Calculated formation energy, density and density of states near the Fermi level are given here for 10 crystals of four elements. The method is PBEsol, and the program is GPAW. The column of mean atomic mass needs no calculation. The formula fixes it.

```
crystal     structure  formation energy (eV/atom)  mean atomic mass (u)  density (g/cm³)  DOS within 0.2 eV of the Fermi level (states/eV per atom)
SrIrPb2O6       Fm-3m                     −1.2340                    79            8.828                                                      0.584
Hf4Al2CN        P-3m1                     −0.9480                    99           10.361                                                      0.352
HfTiSi2Ge2         C2                     −0.5499                    71            7.550                                                      0.339
ScTaGe2S6       Fm-3m                     −0.3923                    56            4.253                                                      0.348
MgZrInRu        F-43m                     −0.1825                    83            7.615                                                      0.692
TaNbCo2Ru2       Imm2                     −0.1440                    99           11.988                                                      1.346
CoNiIrMo         Pmmm                     −0.0922                   101           13.593                                                      1.124
Au2PdSn2Sb      P-4m2                     −0.0686                   143           10.467                                                      0.431
Hf3Ge2SnC2       Pmm2                      0.1583                   103            8.321                                                      0.471
Zn3Ge3B2C2      P-6m2                      0.6661                    46            5.981                                                      0.199
```

A higher mean atomic mass mostly goes with a higher density. This is a tendency, not a strict rule. The tendency fails for Hf3Ge2SnC2 and TaNbCo2Ru2. The mean atomic mass is 103 u for Hf3Ge2SnC2 and 99 u for TaNbCo2Ru2. The density is 8.321 g/cm³ for Hf3Ge2SnC2 and 11.988 g/cm³ for TaNbCo2Ru2, so that of Hf3Ge2SnC2 is lower. Density is mean atomic mass over volume per atom. The atoms of Hf3Ge2SnC2 are heavier than those of TaNbCo2Ru2. They also take up more room, 20.5 Å³ against 13.7 Å³. The larger volume makes Hf3Ge2SnC2 the less dense of the two.